Calculations with PBE in VASP give the mean nearest-neighbour distance, density of states near the Fermi level, surface energy and net spin moment per atom shown here. The set holds 12 films with (110) faces.

| crystal | crystal structure | film | mean nearest-neighbour distance (Å) | DOS within 0.2 eV of the Fermi level (states/eV per atom) | surface energy (J/m²) | net moment per atom (μB) |
|---|---|---|---|---|---|---|
| CoSi(110) | CsCl type | 9.8 Å | 2.351 | 0.608 | 0.89 | 0.224 |
| Mn2NiAu(110) | P4/mmm | 6.3 Å | 2.562 | 0.648 | 1.31 | 2.192 |
| NiPd(110) | P4/mmm | 5.8 Å | 2.576 | 1.685 | 1.70 | 0.585 |
| Ni3Pd2(110) | I4/mmm | 7.6 Å | 2.458 | 1.722 | 1.71 | 0.587 |
| MnCo2Pd(110) | P4mm | 5.8 Å | 2.460 | 0.992 | 1.84 | 1.985 |
| TiCo(110) | CsCl type | 6.3 Å | 2.497 | 0.747 | 1.86 | 0.039 |
| Fe2CoNi(110) | P4/mmm | 8.2 Å | 2.406 | 0.801 | 1.89 | 1.999 |
| ZnFeCo2(110) | P4/mmm | 6.1 Å | 2.418 | 1.003 | 1.98 | 1.399 |
| MnFeNi2(110) | P4mm | 5.2 Å | 2.454 | 1.118 | 2.11 | 1.945 |
| FeNiPtMo(110) | P4mm | 7.6 Å | 2.505 | 0.932 | 2.26 | 0.831 |
| Fe2Ni(110) | I4/mmm | 5.3 Å | 2.466 | 1.134 | 2.35 | 2.110 |
| BeFeNi2(110) | P4/mmm | 7.2 Å | 2.285 | 0.762 | 2.38 | 0.800 |

Net spin moment per atom spans from 0.039 μB for TiCo(110) to 2.192 μB for Mn2NiAu(110). So Mn2NiAu(110) has the largest net spin moment per atom and TiCo(110) the smallest net spin moment per atom. Net spin moment per atom and surface energy do not follow each other in any clear way in this set. A mean net spin moment per atom of 2.041 μB holds for the 3 crystals that contain manganese. The remaining crystals average 0.953 μB.